## Crystals of space group P6/mmm: calculated elastic constant C33 and formation energy

We calculated the elastic constant C33 and formation energy for 14 crystals of space group P6/mmm and collected the results in the table below. The method was r2SCAN, and the program was the unnamed code.

```
crystal    C33 (GPa)  formation energy (eV/atom)
ThLaRu6B4      374.4                       −0.50
ThAg2          115.1                       −0.16
WO3            613.7                       −2.27
CaCu5          197.5                       −0.11
IrSn           324.2                       −0.17
LaAg3B2        148.8                        0.43
HfNbB4         466.7                       −0.91
ZrNbB4         455.7                       −0.92
TiB2           471.0                       −1.12
LiMgC12        102.3                        0.01
LaAg2           50.9                       −0.29
VB2            512.3                       −0.78
NbB2           439.1                       −0.76
LaH2F          233.6                       −1.80
```

The formation energy and the elastic constant C33 tended to move in opposite directions. Crystals whose formation energy was higher mostly had an elastic constant C33 that was lower. The trend breaks for VB2 and LaH2F. Although the formation energy of VB2 is higher (−0.78 eV/atom, compared with −1.80 eV/atom for LaH2F), the elastic constant C33 of VB2 is higher (512.3 GPa, compared with 233.6 GPa). Averaged over the 3 crystals that contain silver, the elastic constant C33 was 104.9 GPa. Averaged over the others, it was 381.0 GPa.